**Crystals that contain indium: band gap and effective hole mass**

For 13 crystals that contain indium I give here the band gap and effective hole mass. The values come from my own calculations with PBE+D3, run in SIESTA. Before these calculations I relaxed the crystal structures with a different method, PBE+D3(BJ). The mean atomic mass in the table is not a result of the calculations. It follows directly from the formula.

| crystal | band gap (eV) | hole mass (mₑ) | mean atomic mass (u) |
|---|---|---|---|
| Ga3InS4 (P3m1) | 1.254 | 0.4 | 56.5 |
| Ga5InSe4S2 (Cm) | 0.911 | 0.3 | 70.3 |
| GaInSeS (P3m1) | 0.724 | 0.2 | 73.9 |
| GaIn3S4 (Cm) | 0.899 | 0.3 | 67.8 |
| Ga3InSe4 (P3m1) | 0.590 | 0.2 | 80.0 |
| GaIn3TeSe2S (P31m) | 0.433 | 0.2 | 91.5 |
| GaIn3Se4 (Cm) | 0.358 | 0.1 | 91.3 |
| Ga3InSe4 (Cm) | 0.628 | 0.2 | 80.0 |
| AlInS3 (Cm) | 1.107 | 0.7 | 47.6 |
| Ga3In3Se4S2 (Cm) | 0.651 | 0.2 | 77.8 |
| Ga5In3Se8 (Cm) | 0.586 | 0.2 | 82.8 |
| GaIn5Se6 (Cm) | 0.354 | 0.1 | 93.1 |
| Ga3In9TeSe6S5 (P31m) | 0.634 | 0.2 | 83.5 |

No crystal here exceeds the band gap of Ga3InS4, which is 1.254 eV, and none falls below that of GaIn5Se6, which is 0.354 eV. I see a general tendency for the band gap to be smaller in crystals whose mean atomic mass is higher. Ga3In9TeSe6S5 has a higher mean atomic mass than Ga3InSe4 (P3m1) (83.5 u against 80.0 u), yet its band gap is larger: 0.634 eV against 0.590 eV. Averaged over the 10 crystals that contain selenium, the band gap comes to 0.587 eV, against 1.087 eV for the rest.